What this table holds is the outward shift of the neighbours and maximum shift of a host atom of 17 cadmium vacancies in crystals that contain sulfur. None of it is measured: every value comes from r2SCAN calculations run in VASP.

| crystal | crystal structure | defect | mean outward shift of neighbours (Å) | max. shift of a host atom (Å) |
|---|---|---|---|---|
| Mg2Cd2Te3S | Pmm2 | Cd vacancy (next to 4 Te), cell of 31 atoms | -0.3 | 0.31 |
| BeCd3Se2S2 | P3m1 | Cd vacancy (next to 4 Se), cell of 31 atoms | -0.2 | 0.28 |
| MgCdSeS | P3m1 | Cd vacancy, cell of 35 atoms | -0.2 | 0.27 |
| Be3Cd3SeS5 | P3m1 | Cd vacancy (site 2 of 3), cell of 35 atoms | -0.2 | 0.26 |
| Cd4Se3S | P3m1 | Cd vacancy (site 3 of 4), cell of 31 atoms | -0.2 | 0.26 |
| Zn2Cd4Se5S | P3m1 | Cd vacancy (site 3 of 4), cell of 35 atoms | -0.2 | 0.25 |
| Cd5Se2S3 | R3m | Cd vacancy (site 1 of 5), cell of 29 atoms | -0.1 | 0.25 |
| Cd2SeS | P3m1 | Cd vacancy (next to 1 S and 3 Se), cell of 35 atoms | -0.2 | 0.23 |
| ZnCd5Se3S3 | P3m1 | Cd vacancy (site 2 of 5), cell of 35 atoms | -0.2 | 0.22 |
| Cd3TeSeS | P3m1 | Cd vacancy (next to 3 S and 1 Se), cell of 23 atoms | 0.0 | 0.22 |
| Cd4Hg2Se3S3 | Cm | Cd vacancy (site 4 of 4), cell of 23 atoms | -0.2 | 0.22 |
| Zn2CdS3 | P3m1 | Cd vacancy, cell of 23 atoms | -0.2 | 0.21 |
| MgZnCd2S4 | P3m1 | Cd vacancy (site 1 of 2), cell of 31 atoms | -0.1 | 0.19 |
| Cd3HgSeS3 | P3m1 | Cd vacancy (next to 4 S), cell of 31 atoms | -0.1 | 0.15 |
| CdS | P6_3mc | Cd vacancy (site 1 of 2), cell of 31 atoms | 0.0 | 0.14 |
| Zn2CdSeS2 | I-4m2 | Cd vacancy, cell of 29 atoms | -0.1 | 0.14 |
| Lu2CdS4 | spinel | Cd vacancy, cell of 27 atoms | 0.0 | 0.04 |

The Cd vacancy in Mg2Cd2Te3S comes out with the largest maximum shift of a host atom in the table, 0.31 Å, while the Cd vacancy in Lu2CdS4 has the smallest, 0.04 Å. On the whole, the larger the outward shift of the neighbours, the smaller the maximum shift of a host atom, as a rule rather than without fail. The tendency does not hold for every pair. The Cd vacancy in Cd5Se2S3 has the larger outward shift of the neighbours (-0.1 Å against -0.2 Å for the Cd vacancy in Zn2CdS3), yet its maximum shift of a host atom of 0.25 Å is larger than that of the Cd vacancy in Zn2CdS3, at 0.21 Å.